The table below lists the density of states near the Fermi level and mean nearest-neighbour distance of 15 films that contain zirconium, calculated with PBE in VASP 6.6.1.

```
crystal,crystal structure,film,DOS within 0.2 eV of the Fermi level (states/eV per atom),mean nearest-neighbour distance (Å)
ZrWC(11-20),P3m1,4.7 Å,0.621,2.104
ZrAlNi(10-10),P-62m,11.9 Å,0.718,2.557
ZrTaMo(010),Cmmm,20.8 Å,1.269,2.705
ZrTiN2(110),P4/mmm,4.5 Å,0.574,2.122
ZrTiC2(11-20),R-3m,9.6 Å,0.330,2.126
ZrHfN(010),Cmmm,7.7 Å,0.742,2.221
ZrHfC2(11-20),R-3m,5.0 Å,0.490,2.273
ZrHf5N6(100),C2/m,9.7 Å,0.376,2.206
Zr2Ag(001),I4/mmm,18.2 Å,1.098,3.017
ZrHfTi2Si4(010),–,"10 Å, Zr at the surface",0.643,2.519
ZrSi(001),Cmcm,13.2 Å,0.366,2.583
Zr4CuHg(101),P4/mmm,6.2 Å,1.383,2.905
ZrCoP2(100),P4/nmm,3.6 Å,0.475,2.292
ZrNbC2(001),–,"9 Å, Nb at the surface",0.210,2.182
Zr3Al(111),Cu3Au type,10.1 Å,1.500,3.012
```

Zr2Ag(001) came out with the largest mean nearest-neighbour distance, 3.017 Å, while ZrWC(11-20) had the smallest mean nearest-neighbour distance, 2.104 Å. There was a general trend in the table for the density of states near the Fermi level to be higher when the mean nearest-neighbour distance was larger. The trend did not hold for ZrSi(001) and ZrWC(11-20): ZrSi(001) had the larger mean nearest-neighbour distance (2.583 Å, against 2.104 Å for ZrWC(11-20)), but its density of states near the Fermi level, 0.366 states/eV per atom, was lower than that of ZrWC(11-20), 0.621 states/eV per atom.